## Lithium interstitials and their defect formation energy, maximum gap near the Fermi level and maximum shift of a host atom

The table lists 11 lithium interstitials. For each, it gives the defect formation energy, maximum gap near the Fermi level and maximum shift of a host atom. All values were calculated with PBEsol in VASP 6.6.1.

| crystal | crystal structure | defect | defect formation energy (eV) | max. gap near the Fermi level (eV) | max. shift of a host atom (Å) |
|---|---|---|---|---|---|
| Mg2SiO4 | Imma | Li interstitial, cell of 29 atoms | 2.6 | 4.67 | 0.1 |
| SiC | P6_3mc | Li interstitial, cell of 33 atoms | 2.3 | 2.01 | 0.1 |
| YAl2N3 | Cmc2_1 | Li interstitial, cell of 37 atoms | 1.9 | 2.07 | 0.2 |
| Sr5CdO6 | Pmmm | Li interstitial, cell of 25 atoms | 0.9 | 1.82 | 0.5 |
| Sr2MgH6 | P-3m1 | Li interstitial, cell of 28 atoms | 0.7 | 2.44 | 0.5 |
| Al3InP4 | P-43m | Li interstitial, cell of 33 atoms | 0.3 | 1.58 | 0.1 |
| Y2HfTiO7 | Cm | Li interstitial, cell of 34 atoms | 0.2 | 4.04 | 0.2 |
| Si | diamond | Li interstitial, cell of 33 atoms | 0.1 | 0.45 | 0.1 |
| Al2SbAs | R3m | Li interstitial, cell of 29 atoms | 0.1 | 0.47 | 0.1 |
| LiInTe2 | I-42d | Li interstitial, cell of 33 atoms | -0.3 | 1.13 | 0.4 |
| Se | P3_221 | Li interstitial, cell of 28 atoms | -0.5 | 0.22 | 0.3 |

Compare the maximum gap near the Fermi level with the defect formation energy. Crystals with a larger maximum gap near the Fermi level mostly have a higher defect formation energy too. This is a tendency, not a rule. The Li interstitial in Y2HfTiO7 and the Li interstitial in SiC break this trend. The Li interstitial in Y2HfTiO7 has the larger maximum gap near the Fermi level of the two, 4.04 eV against 2.01 eV. Yet its defect formation energy is lower: 0.2 eV against 2.3 eV.